### Calculated isotopically pure lattice thermal conductivity at 300 K and lattice parameter b for crystals of space group P2/m

This table covers 6 crystals of space group P2/m. For each, the isotopically pure lattice thermal conductivity at 300 K and lattice parameter b were computed with r2SCAN. VASP 6.6.1 was used.

| crystal | lattice thermal conductivity at 300 K, single isotopes (W/(m K)) | b (Å) |
|---|---|---|
| YScIn2N4 | 8.46 | 3.3464 |
| LuScIn2N4 | 10.96 | 3.3166 |
| ScAlIn2N4 | 4.89 | 3.1802 |
| YScAl2N4 | 8.65 | 3.1230 |
| ScAl2InN4 | 14.64 | 3.0618 |
| ScAl2GaN4 | 12.79 | 2.9884 |

- A tendency is seen between lattice parameter b and isotopically pure lattice thermal conductivity at 300 K. Where the lattice parameter b is larger, the isotopically pure lattice thermal conductivity at 300 K is mostly lower.
- Against this tendency, the isotopically pure lattice thermal conductivity at 300 K of YScIn2N4 (8.46 W/(m K)) is higher than that of ScAlIn2N4 (4.89 W/(m K)), although YScIn2N4 has a larger lattice parameter b (3.3464 Å against 3.1802 Å).
- The isotopically pure lattice thermal conductivity at 300 K ranges from 4.89 W/(m K) for ScAlIn2N4 to 14.64 W/(m K) for ScAl2InN4.